The table below lists the density of states near the Fermi level and maximum atomic spin moment of 14 point defects in crystals that contain vanadium, as calculated with PBEsol in VASP.

| crystal | crystal structure | defect | DOS within 0.4 eV of the Fermi level (states/eV per atom) | max. spin moment of an atom (μB) |
|---|---|---|---|---|
| VAlFe2 | Heusler | Fe-on-Al antisite, cell of 32 atoms | 0.426 | 2.7 |
| VO | rock salt | Mo-doped, cell of 32 atoms | 0.664 | 2.0 |
| Nb2VWO8 | Cmm2 | O vacancy (site 4 of 4), cell of 23 atoms | 0.435 | 1.7 |
| VAl3 | I4/mmm | 20% Fe | 0.384 | 1.5 |
| NbVO4 | I4_1md | Nb vacancy, cell of 35 atoms | 0.313 | 1.5 |
| VGe3 | Pm-3n | 12.5% Hf | 0.689 | 1.5 |
| V2Al3As3 | R32 | 16.7% Mg | 0.614 | 1.3 |
| V2O3 | R-3c | F-doped, cell of 40 atoms | 0.536 | 1.2 |
| Mg2VO4 | spinel | Nb-doped, cell of 28 atoms | 0.296 | 1.2 |
| ZrVAl6 | P4/mmm | Al-on-V antisite, cell of 32 atoms | 0.512 | 1.2 |
| Hf2TiVO8 | Cmm2 | V-on-Hf antisite (site 2 of 2), cell of 24 atoms | 0.325 | 1.1 |
| VWN2 | P-6m2 | 16.7% Co | 0.433 | 1.0 |
| V2AuPdS4 | P-3m1 | Sn-doped, cell of 32 atoms | 0.444 | 0.5 |
| ScVSi2S2 | P4mm | In-doped, cell of 24 atoms | 0.471 | 0.4 |

No clear relation between the density of states near the Fermi level and the maximum atomic spin moment can be seen in this table. Of the crystals listed, the Fe-on-Al antisite in VAlFe2 has the largest maximum atomic spin moment (2.7 μB), while In-doped ScVSi2S2 has the smallest maximum atomic spin moment (0.4 μB).